### Surface energy, band gap and electron affinity for a set of films with (110) faces

For 8 films with (110) faces, the surface energy, band gap and electron affinity were calculated with PBE, using GPAW with local orbitals. The values are collected below.

```
crystal       crystal structure    film  surface energy (J/m²)  band gap (eV)  electron affinity (eV)
InAs(110)           zinc blende   8.7 Å                    0.5           0.88                   3.927
ZnTe(110)           zinc blende   8.7 Å                    0.3           1.81                   3.408
NaCl(110)             rock salt   8.1 Å                    0.4           4.23                   2.120
MgSnAs2(110)              I-42d   4.3 Å                    0.5           1.27                   4.102
TlBi(110)           zinc blende   5.0 Å                    0.2           0.47                   3.601
Pb2ClOF(110)               Cmme  10.6 Å                    0.5           2.71                   2.760
ScPO4(110)             I4_1/amd   7.1 Å                    0.8           3.85                   3.827
HgSe(110)           zinc blende  15.5 Å                    0.2           0.15                   5.102
```

The largest electron affinity in the set belongs to HgSe(110) at 5.102 eV, the smallest to NaCl(110) at 2.120 eV. In most cases a crystal whose band gap is larger than another's has an electron affinity that is smaller.

MgSnAs2(110) and TlBi(110) go the other way. Although the band gap of MgSnAs2(110) is larger (1.27 eV versus 0.47 eV), its electron affinity of 4.102 eV is larger than the 3.601 eV found for TlBi(110). The same holds for ScPO4(110) against ZnTe(110). With 3.85 eV, the band gap of ScPO4(110) is larger than that of ZnTe(110) (1.81 eV), and still the electron affinity of ScPO4(110), 3.827 eV, is larger than that of ZnTe(110), 3.408 eV.